Each of the 9 crystals of four elements in the table has its density, longitudinal speed of sound and mean nearest-neighbour distance listed, as calculated with PET-MAD-S 1.6 in UPET.

```
crystal             density (g/cm³)  longitudinal speed of sound (km/s)  mean nearest-neighbour distance (Å)
TiNb2MoN4 (P3m1)              7.715                                8.00                                2.178
AlB3As2P2 (R3m)               3.872                                7.67                                2.076
AlGa5As3N3 (Pm)               5.437                                5.79                                2.120
ZrTa2MoSi2 (Fmm2)            10.274                                5.27                                2.607
BeCdSeS (Pmm2)                4.645                                4.84                                2.289
In4SbAsP2 (Pmm2)              5.230                                4.16                                2.616
GaIn4Sb3P2 (Cm)               5.344                                3.98                                2.592
Sr2Au3PdGe4 (C222)            9.219                                3.38                                2.731
Cs2PdPt2S4 (C2/m)             5.996                                2.62                                2.654
```

For the longitudinal speed of sound, the two ends of the table are Cs2PdPt2S4 at 2.62 km/s and TiNb2MoN4 at 8.00 km/s. There is a tendency for the longitudinal speed of sound to be lower in crystals whose mean nearest-neighbour distance is larger. The tendency does not hold for TiNb2MoN4 and AlB3As2P2. The mean nearest-neighbour distance of TiNb2MoN4 is larger, at 2.178 Å against 2.076 Å, but its longitudinal speed of sound is higher: 8.00 km/s against 7.67 km/s.

Not all of the crystals listed here are necessarily possible to make, and calculations of this kind cannot tell. Some exist only on paper.